Calculated surface energy, electron affinity and minimum direct gap of films that contain nitrogen

The table lists 18 films that contain nitrogen with their surface energy, electron affinity and minimum direct gap, calculated with PBEsol in VASP 6.6.1.

\begin{tabular}{lrrrrr}
\hline
crystal & crystal structure & film & surface energy (J/m²) & electron affinity (eV) & minimum direct gap (eV) \\
\hline
YAlN2(11-20) & P3m1 & 8.6 Å & 0.901 & 2.1 & 1.84 \\
Ti2N2O(110) & Cmc2\_1 & 10.3 Å & 1.208 & 2.6 & 2.25 \\
ScAlGaN3(11-20) & P3m1 & 9.7 Å & 1.627 & 2.7 & 1.96 \\
Y2Sc3N5(010) & Immm & 4.7 Å & 1.115 & 2.7 & 0.44 \\
ScGaN2(100) & Pmn2\_1 & 5.0 Å & 1.577 & 2.7 & 1.94 \\
YScN2(010) & C2/m & 8.3 Å & 2.535 & 2.7 & 0.27 \\
Sc2InN3(010) & Immm & 4.5 Å & 1.075 & 2.8 & 1.59 \\
AlBN2(010) & Cm & 6.7 Å & 2.151 & 2.8 & 2.08 \\
MgZnNF(11-20) & P-6m2 & 7.0 Å & 0.581 & 3.2 & 1.59 \\
GaAl3N4(11-20) & P3m1 & 7.8 Å & 2.279 & 3.3 & 2.38 \\
Sc2AlIn3N6(010) & C2/m & 14.4 Å & 1.948 & 3.5 & 0.41 \\
Sc2AlInN4(11-20) & R-3m & 6.3 Å & 2.209 & 3.5 & 0.70 \\
MgGeN2(11-20) & R-3m & 8.9 Å & 2.138 & 3.8 & 0.63 \\
Al2GaP2N(11-20) & P3m1 & 3.6 Å & 0.470 & 3.9 & 1.82 \\
InBSbN(11-20) & P3m1 & 3.6 Å & 0.357 & 3.9 & 0.69 \\
In5As3N2(11-20) & R3m & 4.0 Å & 0.329 & 3.9 & 1.40 \\
BN(11-20) & wurtzite & 3.8 Å & 2.848 & 4.2 & 2.65 \\
InAlN2(100) & Pmn2\_1 & 8.2 Å & 1.622 & 4.3 & 1.14 \\
\hline
\end{tabular}

- The minimum direct gap does not follow the surface energy in any clear way here.
- AlBN2(010) and MgGeN2(11-20) have nearly the same surface energy (2.151 J/m² and 2.138 J/m²) but clearly different minimum direct gaps (2.08 eV and 0.63 eV).
- Of all entries, the surface energy is highest for BN(11-20), at 2.848 J/m², and lowest for In5As3N2(11-20), at 0.329 J/m².